Calculated values of Debye temperature, maximum zone-centre phonon frequency without LO shift and elastic constant C33: crystals that contain tin

Listed here are 10 crystals that contain tin together with their Debye temperature, maximum zone-centre phonon frequency without LO shift and elastic constant C33, as calculated in MACE at the MACE-MPA-0 level. The mean atomic mass column is derived from the formula, not from the calculations.

| crystal | structure | elastic Debye temperature (K) | mean atomic mass (u) | max. phonon at Γ, no LO shift (cm⁻¹) | C33 (GPa) |
|---|---|---|---|---|---|
| Si6SnC | P-42m | 353 | 37.4 | 463.6 | 85 |
| Mn2NiSnO6 | R3 | 522 | 38.3 | 576.2 | 239 |
| Ge11Sn | P3m1 | 302 | 76.5 | 267.9 | 133 |
| Si3GeSn2 | P3m1 | 282 | 65.7 | 378.9 | 124 |
| Sn5Te2Se3 | R-3m | 197 | 108.6 | 145.0 | 55 |
| InCu6Sn | P4/mmm | 289 | 76.9 | 189.1 | 147 |
| Ba3Ru2SnO9 | P-3m1 | 420 | 58.5 | 631.7 | 237 |
| Zr5SnN8 | R-3m | 428 | 49.1 | 601.6 | 225 |
| SnPb2SeS2 | P3m1 | 187 | 112.7 | 238.2 | 58 |
| MgHgSn2As4 | I-4 | 169 | 95.3 | 274.8 | 54 |

As a rule, though not always, a higher Debye temperature comes with a higher elastic constant C33. Compare Si6SnC and InCu6Sn: the Debye temperature is higher for Si6SnC (353 K as opposed to 289 K), yet the elastic constant C33 of Si6SnC is lower, at 85 GPa against 147 GPa. Of the crystals listed, Mn2NiSnO6 has the highest elastic constant C33 (239 GPa) and MgHgSn2As4 the lowest (54 GPa).